Values of maximum shift of a host atom and defect formation energy for oxygen interstitials

This table covers 7 oxygen interstitials. For each it gives maximum shift of a host atom and defect formation energy, as calculated with MACE-MPA-0 using MACE.

| crystal | crystal structure | defect | max. shift of a host atom (Å) | defect formation energy (eV) |
|---|---|---|---|---|
| Mg14HfSn | Amm2 | O interstitial, cell of 33 atoms | 0.073 | -4.857 |
| ZnAl2O4 | spinel | O interstitial, cell of 29 atoms | 0.727 | 2.771 |
| ZrTiN2 | P4/mmm | O interstitial, cell of 33 atoms | 0.570 | -0.525 |
| BaCuN | C2/c | O interstitial, cell of 37 atoms | 0.248 | -2.768 |
| TaNbC2 | R-3m | O interstitial, cell of 29 atoms | 0.295 | 2.271 |
| CdAu3 | Cu3Au type | O interstitial, cell of 33 atoms | 0.349 | 0.317 |
| Al5Cu | P-3m1 | O interstitial, cell of 25 atoms | 0.144 | -3.922 |

The maximum shift of a host atom is largest for the O interstitial in ZnAl2O4 (0.727 Å) and smallest for the O interstitial in Mg14HfSn (0.073 Å). Where the defect formation energy is higher, the maximum shift of a host atom is mostly larger as well. Compare the O interstitial in TaNbC2 and the O interstitial in ZrTiN2. The defect formation energy is higher for the O interstitial in TaNbC2 (2.271 eV) than for the O interstitial in ZrTiN2 (-0.525 eV). The maximum shift of a host atom is smaller for the O interstitial in TaNbC2 (0.295 Å) than for the O interstitial in ZrTiN2 (0.570 Å).

Each defect is neutral. Its energy assumes atoms are exchanged with the pure elements.